### Density of states near the Fermi level and net spin moment per atom across films with (001) faces

We calculated the density of states near the Fermi level and net spin moment per atom of 11 films with (001) faces. The method was r2SCAN, and the runs were done in VASP 6.6.1. The structures were relaxed beforehand. That was done with PBE.

| crystal | crystal structure | film | DOS within 0.2 eV of the Fermi level (states/eV per atom) | net moment per atom (μB) |
|---|---|---|---|---|
| VO2(001) | rutile | 5.7 Å | 0.4 | 0.3 |
| Sr2CrO4(001) | I4/mmm | 6.4 Å | 0.5 | 0.3 |
| MnB(001) | Pnma | 6.2 Å | 0.5 | 1.3 |
| CrP(001) | Pnma | 11.9 Å | 0.5 | 0.8 |
| MnGe(001) | P2_13 | 7.1 Å | 0.6 | 1.5 |
| MnP(001) | Pnma | 11.7 Å | 0.6 | 1.1 |
| Cs2Mo(001) | Pnma | 18.9 Å | 0.6 | 1.9 |
| Fe(001) | bcc | 14.2 Å | 0.7 | 2.7 |
| FeGe(001) | P2_13 | 4.7 Å | 0.7 | 1.3 |
| Co3Cu2(001) | Immm | 19.0 Å | 0.8 | 1.1 |
| NbNi2Mo(001) | – | 11 Å, Nb at the surface | 1.0 | 0.2 |

Fe(001) has the largest net spin moment per atom here, 2.7 μB. NbNi2Mo(001) has the smallest, 0.2 μB. The density of states near the Fermi level and the net spin moment per atom do not track each other here. Knowing one tells you little about the other.